### Density, minimum optical phonon frequency and band gap of crystals of space group R-3c

8 crystals of space group R-3c were calculated with rev-vdW-DF2 in VASP. The table gives their density, minimum optical phonon frequency and band gap.

```
crystal,density (g/cm³),min. optical phonon at Γ (cm⁻¹),band gap (eV)
ScB2N3,3.00,-205.37,0.567
B2Se3,4.07,31.65,0.934
InB2N3,4.46,-30.58,2.073
B2S3,2.23,46.50,1.204
AlB2N3,2.43,12.25,2.881
B2O3,2.32,43.41,4.576
B2Te3,5.00,27.01,0.346
B2SbN3,4.74,-225.06,0.000
```

A larger band gap tends to go with a lower density in this set. Compare InB2N3 with ScB2N3: band gap 2.073 eV and 0.567 eV, density 4.46 g/cm³ and 3.00 g/cm³. Here the larger band gap comes with the higher density. The density ranges from 2.23 g/cm³ for B2S3 to 5.00 g/cm³ for B2Te3. Phonon table: negative frequencies stand for imaginary ones. Where they appear, the structure is not stable in this arrangement.